For each of 15 crystals that contain aluminium, the table shows the minimum optical phonon frequency and elastic constant C33. These figures were computed with PBEsol, using Quantum ESPRESSO.

| crystal | min. optical phonon at Γ (cm⁻¹) | C33 (GPa) |
|---|---|---|
| AlInSbP (P-4m2) | 44.06 | 85 |
| HgAl2Se4 (I-4) | 50.07 | 54 |
| Al2InAs2N (I-4m2) | 54.13 | 92 |
| Al2Cd (CdI2 type) | 59.90 | 87 |
| AlGa2As2P (I-4m2) | 79.04 | 117 |
| Al2GeSe (I-42d) | 79.27 | 92 |
| Al4As3P (P-4m2) | 81.25 | 112 |
| AlB3AsP3 (P3m1) | 90.69 | 353 |
| InAlN2 (R3m) | 139.21 | 345 |
| AlInO3 (R32) | 149.15 | 296 |
| Al3BP2N2 (P-4m2) | 156.67 | 212 |
| NbAlCo2 (P4/mmm) | 168.65 | 321 |
| Al2CoRu (P4/mmm) | 183.26 | 343 |
| LiAlO2 (I4_1/amd) | 186.47 | 210 |
| ScAl2GaN4 (I-4) | 225.96 | 229 |

The minimum optical phonon frequency is highest for ScAl2GaN4, at 225.96 cm⁻¹, and lowest for AlInSbP, at 44.06 cm⁻¹. As a rule here, the minimum optical phonon frequency is higher in crystals whose elastic constant C33 is higher. Compare AlB3AsP3 with LiAlO2. With 353 GPa against 210 GPa, AlB3AsP3 has the higher elastic constant C33. Its minimum optical phonon frequency, however, is lower, at 90.69 cm⁻¹ against 186.47 cm⁻¹.